We use CP2K 2026.2 to calculate, with PBE+D3, the band gap, mean nearest-neighbour distance and electron affinity of 8 films that contain oxygen. The table collects the results.

```
crystal,crystal structure,film,band gap (eV),mean nearest-neighbour distance (Å),electron affinity (eV)
SrCO3(001),Pnma,12.7 Å,3.8,1.5561,0.6
SiGeO4(010),Pc,10.2 Å,3.3,1.6547,4.7
Cd2As2O7(110),C2/m,16.7 Å,1.7,1.8148,5.5
GeSnO4(010),Cmmm,6.6 Å,1.1,1.9473,6.6
SnO2(0001),P3_221,6.3 Å,1.4,1.9994,6.3
MgZnO2(001),–,"8 Å, Zn at the surface",1.3,2.0810,3.5
MgCdO2(001),–,"8 Å, Cd at the surface",0.3,2.0936,2.5
Bi2SO2(100),I4/mmm,3.8 Å,1.6,2.3047,3.6
```

On the whole, the crystals with the larger band gap have the smaller mean nearest-neighbour distance. Compare Bi2SO2(100) and GeSnO4(010). The band gap of Bi2SO2(100) is larger, 1.6 eV against 1.1 eV, but its mean nearest-neighbour distance is larger: 2.3047 Å against 1.9473 Å. We find the largest mean nearest-neighbour distance for Bi2SO2(100), at 2.3047 Å, and the smallest mean nearest-neighbour distance for SrCO3(001), at 1.5561 Å.